# Crystals with the spinel structure and their calculated lattice parameter a, band gap and density

Table 1 gives calculated values of lattice parameter a, band gap and density for 8 crystals with the spinel structure. The calculations used WC and were run in Quantum ESPRESSO. The column of mean atomic masses is derived from the formulas, not from the calculations.

```json
[
  {"crystal": "In2CdO4", "a (Å)": 9.189, "mean atomic mass (u)": 58.0, "band gap (eV)": 0.9, "density (g/cm³)": 6.951},
  {"crystal": "ZnIn2O4", "a (Å)": 8.921, "mean atomic mass (u)": 51.3, "band gap (eV)": 1.2, "density (g/cm³)": 6.718},
  {"crystal": "Mg2SnO4", "a (Å)": 8.598, "mean atomic mass (u)": 33.0, "band gap (eV)": 2.0, "density (g/cm³)": 4.834},
  {"crystal": "CdAl2O4", "a (Å)": 8.404, "mean atomic mass (u)": 32.9, "band gap (eV)": 2.7, "density (g/cm³)": 5.156},
  {"crystal": "Mg2GeO4", "a (Å)": 8.270, "mean atomic mass (u)": 26.5, "band gap (eV)": 3.2, "density (g/cm³)": 4.350},
  {"crystal": "ZnAl2O4", "a (Å)": 8.107, "mean atomic mass (u)": 26.2, "band gap (eV)": 3.9, "density (g/cm³)": 4.571},
  {"crystal": "Na2MoO4", "a (Å)": 9.125, "mean atomic mass (u)": 29.4, "band gap (eV)": 4.4, "density (g/cm³)": 3.601},
  {"crystal": "Na2WO4", "a (Å)": 9.156, "mean atomic mass (u)": 42.0, "band gap (eV)": 4.9, "density (g/cm³)": 5.086}
]
```

Across the table, the density is highest for In2CdO4 and lowest for Na2MoO4. The two values are 6.951 g/cm³ and 3.601 g/cm³. Crystals with a higher mean atomic mass tend to have a higher density.

A counterexample is found in Na2MoO4 and ZnAl2O4. With 29.4 u against 26.2 u, Na2MoO4 has the higher mean atomic mass. With 3.601 g/cm³ against 4.571 g/cm³, its density is still lower than that of ZnAl2O4. Although the atoms of Na2MoO4 are heavier than those of ZnAl2O4, Na2MoO4 is less dense. The reason is its volume per atom of 13.6 Å³, compared with 9.5 Å³. Density is mean atomic mass divided by this volume.